The density and volume per atom of 12 crystals that contain hafnium were calculated with PBE in the unnamed code, and the results are collected in the following table.

```
crystal	structure	density (g/cm³)	volume per atom (Å³)
Hf2Sb3	Pm-3m	7.5	31.8
Hf4Br	R-3m	8.9	29.5
Hf4Al3Cl	P-6m2	5.9	29.2
HfS4	P6/mmm	4.0	25.5
HfW2Te2	P4mm	11.2	23.8
Hf2WS2	P-3m1	8.7	23.1
Li2Hf2O	P6/mmm	5.8	22.1
Hf7S	P-6m2	12.4	21.5
HfSi3O8	P1	2.9	18.5
HfC	P6/mmm	8.9	17.9
Hf6Al2O15	P1	8.1	12.1
HfO3	Fm-3m	10.1	9.3
```

In this set of crystals, knowing the density tells us little about the volume per atom. The density of a crystal follows from two numbers, the mean atomic mass and the volume per atom, as their ratio. Taking the mass in u and the volume in Å³, we convert the ratio to g/cm³ by multiplying by 1.6605. If we split the table, the 4 crystals that contain oxygen come to a mean volume per atom of 15.5 Å³, and the remaining ones to 25.3 Å³. The volume per atom ranges from 9.3 Å³ for HfO3 up to 31.8 Å³ for Hf2Sb3.